## Computed outward shift of the neighbours and maximum shift of a host atom of point defects in crystals that contain sulfur

Calculations with PET-OMat-S+D3(BJ) in UPET 0.3.1 supplied the outward shift of the neighbours and maximum shift of a host atom of the 10 point defects in crystals that contain sulfur shown in the table.

| crystal | crystal structure | defect | mean outward shift of neighbours (Å) | max. shift of a host atom (Å) |
|---|---|---|---|---|
| ZnCdHgS3 | P3m1 | S vacancy (next to 3 Cd and 1 Hg), +2% biaxial strain in the (0001) plane, cell of 23 atoms | -0.3 | 1.5 |
| Ga2SeS | R3m | S vacancy, cell of 27 atoms | -0.2 | 0.3 |
| AsPS3 | P2_1/c | P vacancy, cell of 39 atoms | -0.2 | 0.8 |
| Hg4SeS3 | P-43m | S vacancy, cell of 31 atoms | -0.2 | 0.9 |
| Mo2SeS3 | P3m1 | S vacancy (site 2 of 3), cell of 23 atoms | 0.0 | 0.1 |
| BeS | zinc blende | Be vacancy, cell of 53 atoms | 0.0 | 0.0 |
| MoSeS | Cm | S vacancy (site 1 of 3), cell of 26 atoms | 0.0 | 0.1 |
| Zr2Hf2SnS10 | P-3m1 | Sn-on-Zr antisite, cell of 45 atoms | 0.0 | 0.0 |
| ZrHfSe3S | P3m1 | Se-on-S antisite, +0.75% biaxial strain in the (0001) plane, cell of 24 atoms | 0.0 | 0.0 |
| Zr2HfSe4S2 | P3m1 | Se vacancy (site 3 of 4), cell of 35 atoms | 0.1 | 0.1 |

Crystals with a larger maximum shift of a host atom generally have a smaller outward shift of the neighbours. The Se vacancy in Zr2HfSe4S2 has a larger maximum shift of a host atom than the Be vacancy in BeS (0.1 Å against 0.0 Å), yet its outward shift of the neighbours is larger, at 0.1 Å against 0.0 Å. A mean maximum shift of a host atom of 0.0 Å applies to the 3 crystals that contain zirconium, while the rest average 0.5 Å.